**Calculated mean nearest-neighbour distance and density of crystals that contain selenium**

Below are the mean nearest-neighbour distance and density of 11 crystals that contain selenium. They come from PBE+D3(BJ) calculations in Quantum ESPRESSO 7.5.

| crystal | mean nearest-neighbour distance (Å) | density (g/cm³) |
|---|---|---|
| Bi2Se (P-3m1) | 3.016 | 9.126 |
| Bi7AsSe4 (P3m1) | 2.971 | 8.847 |
| CuBiSe2 (Pmmn) | 2.686 | 7.769 |
| Ga4Tl4Se5S3 (P3m1) | 2.558 | 6.274 |
| Sn2Se3S (P3m1) | 2.689 | 5.679 |
| Cd2TeSe (P3m1) | 2.696 | 5.657 |
| SnSe2 (rutile) | 2.679 | 5.553 |
| CuSbSe2 (Immm) | 2.398 | 5.316 |
| Ga3InSe3S (P3m1) | 2.489 | 4.994 |
| MgZnSe2 (Pmc2_1) | 2.476 | 4.252 |
| KSe3Cl (R3m) | 2.634 | 3.381 |

Bi2Se has the largest mean nearest-neighbour distance, 3.016 Å. CuSbSe2 has the smallest mean nearest-neighbour distance, 2.398 Å. A trend links the two properties. When the mean nearest-neighbour distance is larger, the density is usually higher as well.

KSe3Cl and CuSbSe2 go against this trend. The mean nearest-neighbour distance of KSe3Cl is larger (2.634 Å against 2.398 Å). Yet its density is lower: 3.381 g/cm³ against 5.316 g/cm³. Likewise, Cd2TeSe has a larger mean nearest-neighbour distance than CuBiSe2 (2.696 Å vs. 2.686 Å) but a lower density (5.657 g/cm³ vs. 7.769 g/cm³).